Each row of the table is one of 12 crystals that contain silicon, and the columns give the elastic constant C11, elastic constant C33, formation energy and volume per atom. These values were obtained by calculation with MACE-MPA-0 in MACE.

```json
[
  {"crystal": "ZrSi2Ge3 (I-4m2)", "C11 (GPa)": 79.56, "C33 (GPa)": 113, "formation energy (eV/atom)": 0.178, "volume per atom (Å³)": 23.749},
  {"crystal": "Cd7Si (P4/mmm)", "C11 (GPa)": 58.52, "C33 (GPa)": 63, "formation energy (eV/atom)": 0.140, "volume per atom (Å³)": 21.913},
  {"crystal": "Zn3SiSe (P3m1)", "C11 (GPa)": 82.11, "C33 (GPa)": 17, "formation energy (eV/atom)": -0.008, "volume per atom (Å³)": 21.453},
  {"crystal": "ScHfSi (P6_3/mmc)", "C11 (GPa)": 157.63, "C33 (GPa)": 245, "formation energy (eV/atom)": -0.467, "volume per atom (Å³)": 18.541},
  {"crystal": "ZrWSiC (R3m)", "C11 (GPa)": 237.06, "C33 (GPa)": 152, "formation energy (eV/atom)": -0.335, "volume per atom (Å³)": 14.228},
  {"crystal": "BaSi3GeO9 (P-6c2)", "C11 (GPa)": 197.27, "C33 (GPa)": 233, "formation energy (eV/atom)": -2.805, "volume per atom (Å³)": 13.358},
  {"crystal": "Ru4Si3C (R3)", "C11 (GPa)": 286.80, "C33 (GPa)": 330, "formation energy (eV/atom)": -0.229, "volume per atom (Å³)": 12.698},
  {"crystal": "LaTaSiGeO8 (I-4m2)", "C11 (GPa)": 262.00, "C33 (GPa)": 438, "formation energy (eV/atom)": -2.733, "volume per atom (Å³)": 12.642},
  {"crystal": "Co2NiSi2 (P3m1)", "C11 (GPa)": 311.77, "C33 (GPa)": 351, "formation energy (eV/atom)": -0.392, "volume per atom (Å³)": 11.947},
  {"crystal": "Si5SnC6 (R3)", "C11 (GPa)": 394.33, "C33 (GPa)": 435, "formation energy (eV/atom)": -0.046, "volume per atom (Å³)": 11.427},
  {"crystal": "ZrSiGeSnO8 (I-4)", "C11 (GPa)": 323.34, "C33 (GPa)": 222, "formation energy (eV/atom)": -2.434, "volume per atom (Å³)": 10.583},
  {"crystal": "NbAlSiGeO8 (I-4m2)", "C11 (GPa)": 300.03, "C33 (GPa)": 405, "formation energy (eV/atom)": -2.451, "volume per atom (Å³)": 10.521}
]
```

Start by finding the ends of the range. Si5SnC6 has the highest elastic constant C11 in the table, 394.33 GPa, and Cd7Si has the lowest elastic constant C11, 58.52 GPa. There is a tendency here, though not a strict law. A larger volume per atom generally goes with a lower elastic constant C11. Not every pair follows this rule. Si5SnC6 has a larger volume per atom than NbAlSiGeO8 (11.427 Å³ against 10.521 Å³), yet its elastic constant C11 is higher: 394.33 GPa against 300.03 GPa. If we take only the crystals that contain carbon, there are 3 of them, and their mean elastic constant C11 is 306.06 GPa. The remaining ones come to 196.91 GPa.